## Crystals of space group Cm compared by band gap, Poisson's ratio and estimated Vickers hardness

Using tblite at the GFN1-xTB level, we computed the band gap, Poisson's ratio and estimated Vickers hardness of 11 crystals of space group Cm. The table collects these results.

| crystal | band gap (eV) | Poisson's ratio | estimated Vickers hardness (GPa) |
|---|---|---|---|
| B4AsP3 | 2.29 | 0.17 | 20 |
| B6AsN5 | 2.09 | 0.19 | 36 |
| B6AsP5 | 1.94 | 0.17 | 20 |
| B8P3N5 | 1.90 | 0.18 | 32 |
| B5P4N | 1.82 | 0.19 | 21 |
| B4P3N | 1.22 | 0.20 | 21 |
| B3AsPN | 0.40 | 0.26 | 17 |
| Si9Ge5 | 0.35 | 0.28 | 6 |
| SiGe3 | 0.24 | 0.28 | 6 |
| Si8Ge3Sn | 0.17 | 0.30 | 5 |
| SiGe8Sn | 0.00 | 0.30 | 5 |

The band gap is largest for B4AsP3, at 2.29 eV, and smallest for SiGe8Sn, at 0.00 eV. Compare the Poisson's ratio with the band gap: where the first is higher, the second is usually smaller. B6AsN5 and B8P3N5 go against this. The Poisson's ratio is higher for B6AsN5 (0.19) than for B8P3N5 (0.18), whereas the band gap of B6AsN5, 2.09 eV, is larger than that of B8P3N5, 1.90 eV. If we take only the 4 crystals that contain germanium, we find a mean band gap of 0.19 eV, compared with 1.67 eV for all others.